### Table of change in volume per atom and distance to the site's neighbours for point defects in crystals that contain sulfur

For 12 point defects in crystals that contain sulfur, we calculated the change in volume per atom and distance to the site's neighbours with rVV10, using the unnamed plane-wave code, and collect the results in the following table.

\begin{tabular}{lrrrr}
\hline
crystal & crystal structure & defect & change in volume (\%) & mean distance to neighbours (Å) \\
\hline
MoS2 & P6\_3/mmc & 25\% Cu & -0.06 & 2.3468 \\
NbS2 & CdI2 type & V-doped, cell of 27 atoms & -0.44 & 2.4539 \\
NbSbS4 & P-6m2 & 11.1\% Ge & -1.13 & 2.5298 \\
MoTeS & R3m & 25\% As & 0.56 & 2.5643 \\
ZrS3 & P2\_1/m & 12.5\% V, +2\% biaxial strain in the (001) plane & -0.59 & 2.5690 \\
ZrHfTiS6 & P3m1 & P-doped, cell of 36 atoms & -0.82 & 2.5900 \\
Hf2TaSnS8 & P3m1 & Sb-doped, cell of 48 atoms & 0.74 & 2.6313 \\
AsS2 & P2\_1 & 6.25\% Te & 3.54 & 2.6776 \\
TiS2 & CdI2 type & 12.5\% Br & 3.86 & 2.6828 \\
Pt2Sn3S10 & C2/m & As-doped, cell of 45 atoms & -0.96 & 2.7152 \\
ZrWTe2S2 & P-6m2 & Sb-doped, cell of 24 atoms & -0.56 & 2.8148 \\
Bi2Te2S & R-3m & 14.3\% Si & -0.66 & 3.0034 \\
\hline
\end{tabular}

Knowing the change in volume per atom of a crystal in this set tells one little about its distance to the site's neighbours.